## Surface energy and mean nearest-neighbour distance for a set of films with (110) faces

For 13 films with (110) faces, the surface energy and mean nearest-neighbour distance were calculated with PBE, using VASP 6.6.1, and the results are collected in the following table.

```
crystal       crystal structure    film  surface energy (J/m²)  mean nearest-neighbour distance (Å)
W4Mo(110)                  C2/m   4.2 Å                  3.304                                2.502
Fe4Ni3(110)                C2/m   3.9 Å                  2.096                                2.328
TiPtGe(110)        half-Heusler   6.4 Å                  1.894                                2.541
AlFe(110)             CsCl type   4.1 Å                  1.775                                2.559
SiO2(110)                   I-4  12.5 Å                  1.588                                1.606
ZnO(110)              rock salt  10.7 Å                  1.380                                2.098
NiPdSi(110)        half-Heusler   7.8 Å                  1.298                                2.352
Mg2Si(110)         antifluorite  11.2 Å                  0.821                                2.718
GePb(110)           zinc blende   9.1 Å                  0.483                                2.785
In(110)                  I4/mmm  21.9 Å                  0.355                                3.361
AgInTe2(110)              I-42d   9.3 Å                  0.228                                2.771
KHg2(110)                  Imma   4.5 Å                  0.218                                3.325
KTl2Bi(110)             Heusler   5.8 Å                  0.174                                3.467
```

Crystals with a larger mean nearest-neighbour distance are generally found to have a lower surface energy, although the trend is not followed in every case. If W4Mo(110) is compared with SiO2(110), the tendency is seen to be reversed. The mean nearest-neighbour distance of W4Mo(110) (2.502 Å) is larger than that of SiO2(110) (1.606 Å), whereas its surface energy (3.304 J/m²) is higher than that of SiO2(110) (1.588 J/m²).